Computed elastic constant C13, Poisson's ratio and mean nearest-neighbour distance for a set of crystals that contain magnesium

Table 1 gives calculated values of elastic constant C13, Poisson's ratio and mean nearest-neighbour distance for 9 crystals that contain magnesium. The calculations used PET-OMAD-S and were run in UPET.

```
crystal	C13 (GPa)	Poisson's ratio	mean nearest-neighbour distance (Å)
MgTe (wurtzite)	25.07	0.36	2.785
MgGeTeSe (P4/mmm)	20.26	0.25	2.840
MgSiAs2 (I-42d)	52.71	0.33	2.425
YMg2PC (P4mm)	57.55	0.24	2.301
CaMgC2O6 (R-3)	58.02	0.29	1.478
MgO (P4_2/mnm)	95.92	0.36	1.958
MgTl2C2 (P-3m1)	44.40	0.38	2.357
MgHgS2 (R3m)	41.32	0.38	2.471
MgSnO3 (R-3)	83.01	0.28	2.044
```

Crystals with a larger mean nearest-neighbour distance tend to have a lower elastic constant C13. The trend does not hold for MgSiAs2 relative to MgTl2C2. The mean nearest-neighbour distance is larger for MgSiAs2 (2.425 Å) than for MgTl2C2 (2.357 Å). The elastic constant C13 of MgSiAs2 (52.71 GPa) is nonetheless higher than that of MgTl2C2 (44.40 GPa). The mean nearest-neighbour distance ranges from 1.478 Å for CaMgC2O6 to 2.840 Å for MgGeTeSe.